## Crystals that contain nickel: calculated density of states near the Fermi level, volume per atom, maximum atomic spin moment and Fermi velocity

For 8 crystals that contain nickel, the density of states near the Fermi level, volume per atom, maximum atomic spin moment and Fermi velocity given below were calculated with PBEsol using VASP 6.6.1.

| crystal | DOS within 0.2 eV of the Fermi level (states/eV per atom) | volume per atom (Å³) | max. spin moment of an atom (μB) | mean Fermi velocity (×10⁵ m/s) |
|---|---|---|---|---|
| CoNi3 (P4/mmm) | 1.55 | 10.522 | 1.760 | 1.858 |
| ZnCrFeNi (P4mm) | 1.39 | 12.129 | 2.618 | 1.688 |
| CoNi2Cu (P2/m) | 1.31 | 10.610 | 1.633 | 2.372 |
| Ni2CuRu (R3m) | 1.31 | 11.549 | 0.268 | 2.501 |
| AlCo2Ni (Pmmm) | 1.23 | 10.968 | 1.039 | 2.037 |
| Co2NiPt (Cmmm) | 1.11 | 11.770 | 1.690 | 3.195 |
| Mn2FeNi (P4/mmm) | 0.99 | 11.232 | 2.800 | 2.387 |
| AlFeNiRh (Pmmm) | 0.95 | 12.300 | 2.816 | 2.522 |

Among these crystals, ZnCrFeNi has the lowest Fermi velocity, 1.688 ×10⁵ m/s, while that of Co2NiPt is highest, 3.195 ×10⁵ m/s. Crystals with a higher Fermi velocity mostly have a lower density of states near the Fermi level. Ni2CuRu and AlCo2Ni go against this tendency: Ni2CuRu has the higher Fermi velocity (2.501 ×10⁵ m/s against 2.037 ×10⁵ m/s), yet its density of states near the Fermi level, 1.31 states/eV per atom, is higher than that of AlCo2Ni, 1.23 states/eV per atom. The Fermi velocity hardly separates CoNi2Cu from Mn2FeNi (2.372 ×10⁵ m/s and 2.387 ×10⁵ m/s), while the density of states near the Fermi level does: 1.31 states/eV per atom for CoNi2Cu, 0.99 states/eV per atom for Mn2FeNi.